Calculated Debye temperature and mean nearest-neighbour distance of crystals of four elements

For 13 crystals of four elements, the table gives the Debye temperature and mean nearest-neighbour distance. These are calculated values, obtained with PET-OMat-S in UPET. The mean atomic mass is not a result of the calculations. It follows directly from the formula.

```
crystal      structure  elastic Debye temperature (K)  mean atomic mass (u)  mean nearest-neighbour distance (Å)
Ca2TiRuO6       P4/mmm                            607                 32.51                               2.0985
K2NbBiO6        P4/mmm                            534                 47.61                               2.2169
Zr2Hf2C3N         R-3m                            585                 73.68                               2.2973
NbMoSiC           P3m1                            513                 57.24                               2.3123
Al2In4Sb3N3       P3m1                            171                 76.71                               2.3390
HfCoPtSi2         Cmme                            364                 97.73                               2.4121
HfPt2SnS8         C2/m                            251                 78.65                               2.4437
Fe3Co2Ni6Pd         Pm                            432                 62.00                               2.4751
MnFeCo3Ni3        P4mm                            451                 57.96                               2.4835
NaScZn4As4        P2/m                            312                 62.92                               2.5753
Hf2TiTaSi4        Pmmm                            300                 87.27                               2.6226
CdPb3Se2S2         R3m                            176                119.51                               2.9522
MgZrTlAg         F-43m                            190                106.94                               3.0187
```

The Debye temperature is highest for Ca2TiRuO6, with 607 K, and lowest for Al2In4Sb3N3, with 171 K. In general, crystals with a higher Debye temperature have a lower mean atomic mass, although the relation is only approximate. Compare Zr2Hf2C3N and MnFeCo3Ni3. The Debye temperature is higher for Zr2Hf2C3N (585 K against 451 K), but the mean atomic mass of Zr2Hf2C3N is higher (73.68 u against 57.96 u), contrary to the trend. HfCoPtSi2 and Al2In4Sb3N3 also go against the tendency. The Debye temperature of HfCoPtSi2 is higher (364 K against 171 K), but its mean atomic mass (97.73 u) is higher than that of Al2In4Sb3N3 (76.71 u).